Crystals of two elements and their calculated mean nearest-neighbour distance, density and net spin moment per atom

The table lists the mean nearest-neighbour distance, density and net spin moment per atom of 11 crystals of two elements, calculated with r2SCAN+rVV10 in VASP 6.6.1.

```
crystal            mean nearest-neighbour distance (Å)  density (g/cm³)  net moment per atom (μB)
FeCl2 (C2/m)                                    2.4536             3.33                       0.0
TiCl3 (R-3)                                     2.4125             2.86                       0.2
VS2 (P6_3/mmc)                                  2.3561             3.59                       0.3
PrB6 (Pm-3m)                                    1.8405             4.89                       0.3
ReTe2 (CdI2 type)                               2.7129             9.48                       0.5
TaCo (WC type)                                  2.6421            13.73                       0.7
CrSe2 (Pa-3)                                    2.5160             6.16                       0.7
CrBr3 (R-3)                                     2.5031             4.58                       0.8
VPb3 (Pm-3n)                                    3.0679            10.55                       0.8
TmSb (rock salt)                                3.0881             8.20                       0.8
FePd (CsCl type)                                2.6242             9.68                       1.8
```

- For the majority of entries, a larger net spin moment per atom is accompanied by a higher density.
- The tendency does not hold for CrBr3 relative to ReTe2: with 0.8 μB against 0.5 μB, CrBr3 has the larger net spin moment per atom, but its density of 4.58 g/cm³ is lower than that of ReTe2, 9.48 g/cm³.
- The smallest net spin moment per atom in the table is that of FeCl2 (0.0 μB), and the largest net spin moment per atom is that of FePd (1.8 μB).